# Crystals that contain antimony: minimum direct gap, mean nearest-neighbour distance and effective electron mass

Each row of the table belongs to one of 7 crystals that contain antimony and shows its minimum direct gap, mean nearest-neighbour distance and effective electron mass, as VASP 6.6.1 calculates them with rev-vdW-DF2.

\begin{tabular}{lrrrr}
\hline
crystal & structure & minimum direct gap (eV) & mean nearest-neighbour distance (Å) & electron mass (mₑ) \\
\hline
GeBi3SbTe7 & P3m1 & 0.3 & 3.07 & 0.1 \\
Ge2SbS2I3 & Cmcm & 0.7 & 2.75 & 0.2 \\
Sb2S3 & C2/m & 0.8 & 2.53 & 0.2 \\
ScGe2SbS5 & P3m1 & 0.8 & 2.63 & 0.8 \\
Sc3GeSbSe7 & P3m1 & 0.9 & 2.71 & 0.9 \\
AlSbO3 & P4mm & 2.0 & 1.91 & 0.3 \\
SbF5 & P6\_3/mmc & 3.9 & 1.88 & 0.8 \\
\hline
\end{tabular}

- The mean nearest-neighbour distance ranges from 1.88 Å for SbF5 to 3.07 Å for GeBi3SbTe7.
- As a rule, the minimum direct gap is smaller where the mean nearest-neighbour distance is larger.
- Sc3GeSbSe7 runs against this tendency: its mean nearest-neighbour distance is larger than that of Sb2S3 (2.71 Å against 2.53 Å), yet its minimum direct gap is larger (0.9 eV against 0.8 eV).
- Compare AlSbO3 and SbF5: the mean nearest-neighbour distance is 1.91 Å and 1.88 Å, nearly equal, while the minimum direct gap is 2.0 eV and 3.9 eV.